Here are the densities of states near the Fermi level of 14 crystals of two elements, as obtained from PBE calculations with FLEUR MaX-R8.1. The mean atomic mass follows from the formula alone and was not computed.

```
crystal             DOS within 0.2 eV of the Fermi level (states/eV per atom)  mean atomic mass (u)
MgAg2 (C2/c)                                                              0.3                 80.02
Ag3Bi (Cu3Au type)                                                        0.3                133.15
YB2 (P6/mmm)                                                              0.3                 36.84
CoSb2 (Pnnm)                                                              0.3                100.82
In3Pb2 (C2/m)                                                             0.5                151.77
NbMo4 (Fmmm)                                                              0.5                 95.34
SnBi (Cmce)                                                               0.6                163.84
Nb3Os (Pm-3n)                                                             0.7                117.24
VAg3 (Cu3Au type)                                                         0.7                 93.64
RuSi2 (fluorite)                                                          0.8                 52.41
Fe4Co3 (R-3m)                                                             1.1                 57.17
ZrPd (CsCl type)                                                          1.2                 98.82
NiIr (P4/mmm)                                                             1.3                125.46
Ti5Nb (Pmmm)                                                              1.7                 55.37
```

Sorting by density of states near the Fermi level does not put the mean atomic mass in any recognizable order. For the 3 crystals that contain silver, the mean density of states near the Fermi level comes to 0.4 states/eV per atom, compared with 0.8 states/eV per atom for all other entries.